**Calculated minimum direct gap and density for crystals that contain zinc**

I ran HSE06 calculations in the unnamed code for 10 crystals that contain zinc. The table gives their minimum direct gap and density.

```
crystal,structure,minimum direct gap (eV),density (g/cm³)
Mg2Zn3SeS4,I-4m2,3.48,3.5
Mg2ZnSe2S,Cmc2_1,3.49,3.5
Mg3ZnTe4,P-43m,2.75,4.1
ScZnCuSe3,Cm,2.25,4.7
ZnAg2SnS4,I-4,1.69,4.7
Zn3CdSe4,Cm,2.02,5.3
ZrZnCu2Se4,I-4,2.21,5.3
MgZn2N2,P-3m1,1.46,5.6
Zn3Hg2Se5,Imm2,1.10,6.5
ZnAu2SiSe2S2,C2,1.69,6.5
```

Density and minimum direct gap mostly move in opposite directions. Where the density is higher, the minimum direct gap is usually smaller. ZrZnCu2Se4 is one case that doesn't fit. Its density of 5.3 g/cm³ is higher than the 4.7 g/cm³ of ZnAg2SnS4. Its minimum direct gap of 2.21 eV is larger than the 1.69 eV of ZnAg2SnS4.